Below are minimum optical phonon frequency and maximum zone-centre phonon frequency without LO shift of 9 elemental crystals, all computed with PBE+rVV10L in VASP.

| crystal | structure | min. optical phonon at Γ (cm⁻¹) | max. phonon at Γ, no LO shift (cm⁻¹) |
|---|---|---|---|
| Pb | hcp | 27.3 | 72.33 |
| Ru | hcp | 197.1 | 258.49 |
| Mg | hcp | 127.7 | 253.93 |
| Os | hcp | 163.2 | 215.54 |
| Ge | hcp | 19.3 | 126.25 |
| Al | hcp | 132.7 | 296.15 |
| Sn | hcp | 29.1 | 104.01 |
| Te | P3_221 | 80.7 | 125.86 |
| Re | hcp | 76.1 | 114.17 |

The highest minimum optical phonon frequency belongs to Ru (197.1 cm⁻¹), the lowest to Ge (19.3 cm⁻¹). Crystals with a higher maximum zone-centre phonon frequency without LO shift mostly have a higher minimum optical phonon frequency as well. Ge and Sn break the pattern. The maximum zone-centre phonon frequency without LO shift of Ge is higher (126.25 cm⁻¹ against 104.01 cm⁻¹), but its minimum optical phonon frequency is lower (19.3 cm⁻¹ against 29.1 cm⁻¹).